The table below lists the density of states near the Fermi level and maximum atomic spin moment of 12 crystals that contain manganese, as they were calculated with PBE in GPAW.

| crystal | DOS within 0.2 eV of the Fermi level (states/eV per atom) | max. spin moment of an atom (μB) |
|---|---|---|
| Mn2CoCuSb2 (R3m) | 0.280 | 3.656 |
| BaMn2O3 (Cmmm) | 0.338 | 3.449 |
| SrMn2O3 (Cmmm) | 0.385 | 3.364 |
| Mn2Pt3Ir3B2 (P4mm) | 0.503 | 4.106 |
| MnCrO3 (R-3) | 0.548 | 3.372 |
| Mn3ZnC (Pm-3m) | 0.621 | 2.328 |
| VMnAs2 (P-3m1) | 0.742 | 2.766 |
| TiVMnCo (P4mm) | 0.843 | 0.851 |
| CaMn5Ir2 (Amm2) | 1.080 | 3.429 |
| Mn6GaGe (P4/mmm) | 1.172 | 1.917 |
| Mn6ZnGe (P4/mmm) | 1.216 | 1.967 |
| Mn6FeIrN2 (Fm-3m) | 1.244 | 2.743 |

- The values of the maximum atomic spin moment spanned the range between TiVMnCo, with 0.851 μB, and Mn2Pt3Ir3B2, with 4.106 μB.
- Where the maximum atomic spin moment was larger, the density of states near the Fermi level was mostly lower.
- One exception was Mn6FeIrN2: its maximum atomic spin moment was larger than that of TiVMnCo (2.743 μB against 0.851 μB), yet its density of states near the Fermi level, 1.244 states/eV per atom, was higher than the 0.843 states/eV per atom of TiVMnCo.
- A similar maximum atomic spin moment did not mean a similar density of states near the Fermi level. The crystals BaMn2O3 and CaMn5Ir2 had a maximum atomic spin moment of 3.449 μB and 3.429 μB, but a density of states near the Fermi level of 0.338 states/eV per atom and 1.080 states/eV per atom.